# Density and mean nearest-neighbour distance in crystals that contain tungsten

None of the numbers in this table were measured. They are the density and mean nearest-neighbour distance of 17 crystals that contain tungsten, computed with PW91 in SIESTA. The mean atomic mass in the table is not a result of the calculations. It follows directly from the chemical formula.

```
crystal   structure  mean atomic mass (u)  density (g/cm³)  mean nearest-neighbour distance (Å)
NbW       CsCl type                 138.4             13.5                               2.8101
TaW3          Fm-3m                 183.1             18.3                               2.7825
W3Mo           P2/m                 161.9             16.7                               2.7515
TaW5           P2/m                 183.4             18.5                               2.7487
AlW3          Fm-3m                 144.6             15.2                               2.7405
CuW3          Fm-3m                 153.8             16.7                               2.7104
W2SiGe         Pmm2                 117.1             12.3                               2.5508
CoWP           Pnma                  91.2             12.3                               2.2603
WN        NiAs type                  98.9             16.0                               2.1992
V2W2CN3        Pmm2                  65.4             11.2                               2.1312
Nb3WO8         Pmmm                  49.2              6.9                               2.0219
Ta2NbWO8       P2/m                  63.9              9.0                               2.0171
TaW2O8         Cmmm                  61.5              8.6                               1.9492
WO3          P6/mmm                  58.0              6.3                               1.9157
WO3          P4/nmm                  58.0              6.7                               1.8429
VWO5           I4mm                  45.0              4.5                               1.8225
WMoO6          P2_1                  47.0              5.4                               1.7980
```

Crystals with a higher mean atomic mass tend to have a larger mean nearest-neighbour distance as well. The tendency does not hold everywhere. Compared with NbW, TaW5 has a higher mean atomic mass (183.4 u against 138.4 u) but a smaller mean nearest-neighbour distance (2.7487 Å against 2.8101 Å). TaW2O8 and Nb3WO8 also go against the trend. Although TaW2O8 has the higher mean atomic mass of the two (61.5 u versus 49.2 u), the mean nearest-neighbour distance of TaW2O8 is smaller: 1.9492 Å, compared with 2.0219 Å for Nb3WO8. The mean nearest-neighbour distance ranges from 1.7980 Å for WMoO6 up to 2.8101 Å for NbW.